### Gap between filled and empty levels, change in volume per atom and distance to the site's neighbours for point defects in crystals that contain lithium

Here we collect 8 point defects in crystals that contain lithium. For each one the table gives the gap between filled and empty levels, change in volume per atom and distance to the site's neighbours, calculated with r2SCAN+D3(BJ)-ATM using the unnamed plane-wave code.

| crystal | crystal structure | defect | gap between filled and empty levels (eV) | change in volume (%) | mean distance to neighbours (Å) |
|---|---|---|---|---|---|
| LiTaO3 | R3c | Se-doped, cell of 40 atoms | 2.313 | 4.9 | 2.4314 |
| LiZrAlPd | F-43m | Be-doped, cell of 32 atoms | 0.000 | −0.3 | 2.6780 |
| LiNb3O8 | Cmcm | Zn-doped, cell of 48 atoms | 0.000 | 0.2 | 1.8562 |
| Li2CdGeSe4 | I-42m | Zn-doped, cell of 40 atoms | 1.901 | −1.2 | 2.4810 |
| LiNbO2 | P6_3/mmc | N-doped, cell of 32 atoms | 0.000 | 0.7 | 2.0895 |
| LiNbO3 | R-3 | Ta-doped, cell of 40 atoms | 4.431 | 0.1 | 1.9997 |
| Li3P | P6_3/mmc | 25% Ge, +2% biaxial strain in the (0001) plane | 0.000 | 2.3 | 2.7280 |
| LiCl | rock salt | Zn-doped, cell of 54 atoms | 0.797 | 1.8 | 2.6797 |

We do not see any clear link between distance to the site's neighbours and gap between filled and empty levels for these crystals.